**Calculated change in volume per atom, density of states near the Fermi level and substitution energy for nickel-doped crystals that contain indium**

For 6 nickel-doped crystals that contain indium, the change in volume per atom, density of states near the Fermi level and substitution energy were computed at the PBEsol level with the unnamed code. The values are given in the table.

| crystal | crystal structure | defect | change in volume (%) | DOS within 0.4 eV of the Fermi level (states/eV per atom) | substitution energy (eV) |
|---|---|---|---|---|---|
| In7Pd3 | Im-3m | Ni-doped, cell of 40 atoms | -0.76 | 0.23 | 0.87 |
| InCu3O2 | R-3m | Ni-doped, cell of 24 atoms | -2.39 | 0.21 | 0.06 |
| In3Ag | P6_3/mmc | Ni-doped, cell of 24 atoms | -2.19 | 0.43 | 0.23 |
| InPd3 | I4/mmm | Ni-doped, cell of 32 atoms | -0.74 | 0.64 | 0.56 |
| Li4In2CoCu | R3m | Ni-doped, cell of 32 atoms | -1.63 | 0.54 | 0.35 |
| In | I4/mmm | Ni-doped, cell of 32 atoms | -1.56 | 0.46 | 0.69 |

Among these crystals, the substitution energy was highest for Ni-doped In7Pd3, with 0.87 eV, and lowest for Ni-doped InCu3O2, with 0.06 eV. The substitution energy tended to rise with the change in volume per atom. The comparison of Ni-doped InPd3 with Ni-doped In7Pd3 ran counter to this: a change in volume per atom of -0.74 % against -0.76 % came with a substitution energy of 0.56 eV against 0.87 eV, so the substitution energy of Ni-doped InPd3 was lower. The defects considered carried no charge, and their energies were given relative to the pure elements with which atoms were exchanged.